### Calculated volume per atom, formation energy and Fermi velocity of crystals of space group Pmm2

For 9 crystals of space group Pmm2, I ran PBEsol calculations in Quantum ESPRESSO and collected the volume per atom, formation energy and Fermi velocity in the table below.

```
crystal  volume per atom (Å³)  formation energy (eV/atom)  mean Fermi velocity (×10⁵ m/s)
CuAsPI                  20.21                      0.3211                             7.2
Cu3Ir                   12.17                      0.1133                             3.8
Co3Ir                   11.45                      0.0247                             2.9
Fe2NiPd                 12.09                      0.0191                             3.0
CuAu3                   15.77                      0.0129                            10.6
LiBTeSe                 20.11                     −0.2127                             3.8
PdIrSi2                 13.63                     −0.5934                             5.6
TaVCN                    9.89                     −0.7389                             2.7
TaNbP2                  15.51                     −1.0708                             3.5
```

There is a tendency for the volume per atom to be larger where the Fermi velocity is higher. Cu3Ir and TaNbP2 go against this: the Fermi velocity of Cu3Ir is higher (3.8 ×10⁵ m/s against 3.5 ×10⁵ m/s), yet its volume per atom is smaller (12.17 Å³ against 15.51 Å³). Of these crystals, 3 contain iridium. Their mean volume per atom is 12.42 Å³, while the others have a mean of 15.60 Å³. CuAsPI has the largest volume per atom in the table at 20.21 Å³, and TaVCN the smallest volume per atom at 9.89 Å³.